Using r2SCAN as implemented in the unnamed code, we computed the minimum direct gap and volume per atom of 8 crystals that contain oxygen, and the table shows them side by side. The mean atomic mass column is read off the formula, not computed in the runs.

```
crystal            mean atomic mass (u)  minimum direct gap (eV)  volume per atom (Å³)
LiNb2HO6 (R3)                        29                    3.693                  9.70
MgSeO4 (Cmcm)                        28                    4.164                 12.09
TaNbV2O10 (Pm)                       38                    2.226                 13.01
BaSrZrTiO6 (Pmm2)                    46                    3.234                 13.63
SrHf2PbO6 (I-42m)                    75                    3.966                 13.79
SrCaHf2O6 (Pmm2)                     58                    4.615                 13.93
KSrLaTeO6 (F-43m)                    49                    2.981                 14.97
Ba4CdO5 (I4/m)                       74                    2.667                 19.50
```

Crystals with a larger volume per atom tend to have a higher mean atomic mass as well. KSrLaTeO6 and SrHf2PbO6 do not fit the pattern. The volume per atom of KSrLaTeO6, 14.97 Å³, is larger than that of SrHf2PbO6, 13.79 Å³, but its mean atomic mass is lower: 49 u versus 75 u. Similar volumes per atom, 13.63 Å³ for BaSrZrTiO6 and 13.79 Å³ for SrHf2PbO6, go here with clearly different mean atomic masses, 46 u and 75 u.